Table of formation energies for crystals of four elements

In this experiment 14 crystals of four elements were calculated with PBE in Quantum ESPRESSO 7.5, and their formation energies are set out below. The mean atomic mass is fixed by the composition and is not an outcome of the calculations.

| crystal | structure | formation energy (eV/atom) | mean atomic mass (u) |
|---|---|---|---|
| Sr2NbBiSe6 | P4/mmm | -0.796 | 95.1 |
| InCuAgPd3 | P3m1 | -0.277 | 100.9 |
| Ta5NbC2N4 | Cm | -0.916 | 89.8 |
| Li2TaNbO6 | C2/m | -2.595 | 38.4 |
| SrZrAl2O6 | I-42m | -2.978 | 32.9 |
| Al3Ga3Sb2As4 | Pc | -0.299 | 69.4 |
| In3BiAs3P | Amm2 | -0.064 | 101.1 |
| AlInBiSb | R3m | -0.038 | 118.1 |
| TiW3CN3 | P3m1 | -0.383 | 81.7 |
| Li2NbMn3O8 | C2/m | -2.022 | 28.5 |
| CoCu2AuSn4 | P3m1 | -0.057 | 107.2 |
| AlGaIn3As5 | Cm | -0.298 | 81.6 |
| AlGa2InSb4 | P1 | -0.140 | 96.0 |
| Ta2NbCrP4 | Pmn2_1 | -0.800 | 78.8 |

- The formation energy and the mean atomic mass broadly go together: crystals whose formation energy is higher mostly have a higher mean atomic mass.
- A departure from this is found for Al3Ga3Sb2As4 and Ta5NbC2N4. Although the formation energy of Al3Ga3Sb2As4 is higher (-0.299 eV/atom versus -0.916 eV/atom), its mean atomic mass is lower (69.4 u versus 89.8 u).
- Averaged over the 3 crystals that contain oxygen, the formation energy is -2.532 eV/atom, against -0.370 eV/atom for the others.
- The formation energy ranges from -2.978 eV/atom for SrZrAl2O6 to -0.038 eV/atom for AlInBiSb.